Table of minimum direct gaps for crystals that contain carbon

We ran G0W0@PBE calculations in VASP for 11 crystals that contain carbon. The table shows the resulting minimum direct gaps. All calculations start from structures relaxed with PBE. Note on the mass column: these values come from the formulas, not from the calculations.

| crystal | structure | mean atomic mass (u) | minimum direct gap (eV) |
|---|---|---|---|
| SiC7 | P-43m | 14.02 | 3.99 |
| Sn2CO6 | C2 | 38.38 | 3.83 |
| BaCO3 | R3m | 39.47 | 6.72 |
| CaC2 | I4/mmm | 21.37 | 4.33 |
| SiSn3C4 | P-43m | 54.03 | 2.27 |
| PbCO3 | R3m | 53.44 | 4.55 |
| ZrSi5C6 | P3m1 | 25.31 | 1.45 |
| MgCN2 | R-3m | 16.08 | 6.50 |
| TiSi2C3 | I-4m2 | 23.34 | 1.33 |
| NaLiC2 | Imm2 | 13.49 | 5.74 |
| GeC3 | P-4m2 | 27.17 | 2.33 |

- The minimum direct gap ranges from 1.33 eV for TiSi2C3 to 6.72 eV for BaCO3.
- Knowing the minimum direct gap tells little about the mean atomic mass here.
- Among the entries, 4 contain silicon. Their minimum direct gap averages 2.26 eV, while the other crystals average 4.86 eV.